Calculations with PET-OMat-S in UPET gave the mean nearest-neighbour distance and maximum zone-centre phonon frequency without LO shift of 11 crystals that contain nitrogen. The table below shows the results.

```
crystal            mean nearest-neighbour distance (Å)  max. phonon at Γ, no LO shift (cm⁻¹)
GaInBN3 (Imm2)                                  1.8501                                   880
Al2InN3 (P3m1)                                  1.9351                                   766
Sc2TaNbN4 (P-6m2)                               2.2165                                   691
TiW2CN2 (Amm2)                                  2.1690                                   667
Sc3AlInN5 (Imm2)                                2.1897                                   662
YAlIn2N4 (Pmm2)                                 2.2373                                   612
ZrCrCN (P4/mmm)                                 2.1721                                   598
Ga2PN (Pmn2_1)                                  2.0823                                   549
GaIn2As2N (P3m1)                                2.3220                                   529
Hf3SiN4 (Pm-3m)                                 2.2592                                   510
GaIn4As3N2 (R3m)                                2.3857                                   495
```

The maximum zone-centre phonon frequency without LO shift and the mean nearest-neighbour distance tend to move in opposite directions. A higher maximum zone-centre phonon frequency without LO shift usually goes with a smaller mean nearest-neighbour distance. The tendency does not hold for Sc2TaNbN4 and Ga2PN. The maximum zone-centre phonon frequency without LO shift of Sc2TaNbN4 is higher: 691 cm⁻¹ against 549 cm⁻¹. But its mean nearest-neighbour distance is larger: 2.2165 Å against 2.0823 Å.